For 15 crystals of four elements we calculated the minimum direct gaps with r2SCAN, using VASP, and the results are collected in the table below. The crystal structures had been relaxed beforehand with PBE+D3(BJ). The mean atomic mass needs no calculation, as it follows from the formula alone.

| crystal | structure | mean atomic mass (u) | minimum direct gap (eV) |
|---|---|---|---|
| InSbTe2S | R3m | 105 | 0.44 |
| ScSbTe2S | R3m | 91 | 0.50 |
| Sc2Sb2Te3Se3 | R3m | 95 | 0.65 |
| Ga4Te2SeS | Pm | 81 | 0.94 |
| K4PbTeC | R3m | 72 | 1.11 |
| K4PbCS | R3m | 58 | 1.19 |
| W2Mo2Se7S | Pm | 95 | 1.23 |
| WMo2SeS5 | P3m1 | 68 | 1.58 |
| GaB5P2N4 | Cm | 20 | 1.69 |
| AlB3PN3 | Cm | 17 | 1.71 |
| MgZnBrN | R3m | 46 | 1.74 |
| YTaBr7Cl | P1 | 86 | 1.77 |
| LiInP2O6 | C2 | 28 | 3.18 |
| AsPN2Cl4 | Cm | 34 | 3.39 |
| CdMoTeO6 | P-42_1m | 48 | 3.49 |

As a rule, though not in every case, the crystals with a higher mean atomic mass are those with a smaller minimum direct gap. CdMoTeO6 and AlB3PN3 run against this tendency. Although the mean atomic mass of CdMoTeO6 is higher, 48 u as against 17 u, its minimum direct gap (3.49 eV) is larger than that of AlB3PN3 (1.71 eV). The same holds for YTaBr7Cl relative to K4PbCS, where the mean atomic mass is higher for YTaBr7Cl (86 u versus 58 u) while the minimum direct gap is larger for YTaBr7Cl, at 1.77 eV against 1.19 eV. The minimum direct gap is largest for CdMoTeO6 (3.49 eV) and smallest for InSbTe2S (0.44 eV).